For 18 films with (100) faces, we report the mean nearest-neighbour distance and work function as obtained from calculations with PBEsol, run in Quantum ESPRESSO 7.5.

| crystal | crystal structure | film | mean nearest-neighbour distance (Å) | work function (eV) |
|---|---|---|---|---|
| IrW(100) | – | 11 Å, Ir at the surface | 2.66 | 5.12 |
| PdSe2(100) | Pa-3 | 9.3 Å | 2.45 | 4.82 |
| Ta2AsP(100) | Imm2 | 8.4 Å | 2.48 | 4.80 |
| HfCo2Si2(100) | I4/mmm | 7.4 Å | 2.31 | 4.66 |
| HfSiS(100) | P4/nmm | 3.5 Å | 2.42 | 4.59 |
| Co6Pd(100) | C2/m | 3.9 Å | 2.32 | 4.56 |
| VWMoSi6(100) | Fmm2 | 4.5 Å | 2.48 | 4.54 |
| NiGe(100) | Pnma | 5.3 Å | 2.33 | 4.52 |
| Mn2FeSn(100) | Ama2 | 4.2 Å | 2.52 | 4.50 |
| TiGaSb(100) | Fdd2 | 7.9 Å | 2.67 | 4.19 |
| HfSO(100) | – | 7 Å, S at the surface | 2.17 | 4.18 |
| Sc2InN3(100) | C2/m | 9.6 Å | 2.17 | 4.16 |
| CaPd2Ge2(100) | I4/mmm | 4.3 Å | 2.53 | 4.09 |
| Nb2SiAsP2(100) | – | 8 Å, Si at the surface | 2.39 | 4.05 |
| TiNi4Si2Ge(100) | – | 9 Å, Ti at the surface | 2.34 | 3.79 |
| TaNbN(100) | P4/nmm | 7.8 Å | 2.11 | 3.73 |
| PtPb4(100) | P4/nbm | 6.7 Å | 2.85 | 3.64 |
| Y3AuPt(100) | – | 8 Å, Pt at the surface | 2.83 | 3.43 |

The mean nearest-neighbour distance ranges from 2.11 Å for TaNbN(100) up to 2.85 Å for PtPb4(100). There is no evident connection between the work function and the mean nearest-neighbour distance of the crystals listed here.